This table gives calculated maximum gap near the Fermi level, maximum shift of a host atom and defect formation energy for 10 point defects in crystals that contain oxygen. The calculations used r2SCAN and were run in VASP 6.6.1.

```
crystal    crystal structure                                     defect  max. gap near the Fermi level (eV)  max. shift of a host atom (Å)  defect formation energy (eV)
SrWO4                 I4_1/a                O vacancy, cell of 23 atoms                                 2.6                            0.2                         5.685
SrO                rock salt          Sr interstitial, cell of 33 atoms                                 3.7                            0.5                         7.255
MgTiO3                  C2/m          Mg interstitial, cell of 31 atoms                                 4.1                            0.8                         1.545
ZnCu2O4               I4_1/a        Cu-on-Zn antisite, cell of 28 atoms                                 0.4                            0.2                         1.926
Li2TaNbO6                 R3               Nb vacancy, cell of 39 atoms                                 1.8                            0.7                        18.417
In2O3                    R3m  O vacancy (site 2 of 3), cell of 34 atoms                                 1.1                            0.8                         3.603
LaCuSeO               P4/nmm        Cu-on-Se antisite, cell of 32 atoms                                 0.9                            0.1                         3.885
Mg5ZnO6                 Cmmm  O vacancy (site 4 of 4), cell of 23 atoms                                 2.0                            0.3                         6.196
HfTiO4                 I-4m2        Hf-on-Ti antisite, cell of 30 atoms                                 3.0                            0.1                        -1.563
Ta2O5                   Cmmm           P interstitial, cell of 29 atoms                                 1.6                            0.9                         3.226
```

Of all entries, the Mg interstitial in MgTiO3 has the largest maximum gap near the Fermi level (4.1 eV) and the Cu-on-Zn antisite in ZnCu2O4 the smallest maximum gap near the Fermi level (0.4 eV). Sorting by maximum shift of a host atom leaves the maximum gap near the Fermi level scattered without a visible pattern.